Crystals of four elements: density and volume per atom

Here are 11 crystals of four elements. Their density and volume per atom were calculated with PET-OMat-S in UPET 0.3.1. The mean atomic mass is not a computed result, it follows from the formula.

| crystal | density (g/cm³) | mean atomic mass (u) | volume per atom (Å³) |
|---|---|---|---|
| LiCo2S2O2 (Cm) | 4.2 | 31.6 | 12.40 |
| Mg2InTlH6 (P4/mmm) | 4.8 | 37.4 | 12.98 |
| ZrHfAl4C5 (R3m) | 5.5 | 39.8 | 12.02 |
| SiGe3Sn2N8 (Pm) | 5.2 | 42.5 | 13.61 |
| Zr2HfSiO8 (I-42m) | 6.6 | 43.1 | 10.86 |
| MnGaFeCo (F-43m) | 8.7 | 59.9 | 11.48 |
| Y8BiSb3S6 (P-6m2) | 4.9 | 82.1 | 28.01 |
| In3Cu3Bi2N2 (P4mm) | 8.2 | 98.1 | 19.79 |
| Sn4Pb2Se3S3 (Pm) | 6.2 | 101.9 | 27.29 |
| CsGeI2Br (Pmm2) | 4.4 | 107.8 | 40.82 |
| In3TlBi2Sb2 (Cm) | 6.4 | 151.3 | 39.07 |

A larger volume per atom usually goes with a higher mean atomic mass. One exception is LiCo2S2O2. Its volume per atom is larger than that of Zr2HfSiO8 (12.40 Å³ vs 10.86 Å³), but its mean atomic mass is lower (31.6 u vs 43.1 u). Split the table: the 3 crystals that contain bismuth average 28.96 Å³ in volume per atom, the others 17.68 Å³. CsGeI2Br has the largest volume per atom (40.82 Å³), Zr2HfSiO8 the smallest (10.86 Å³).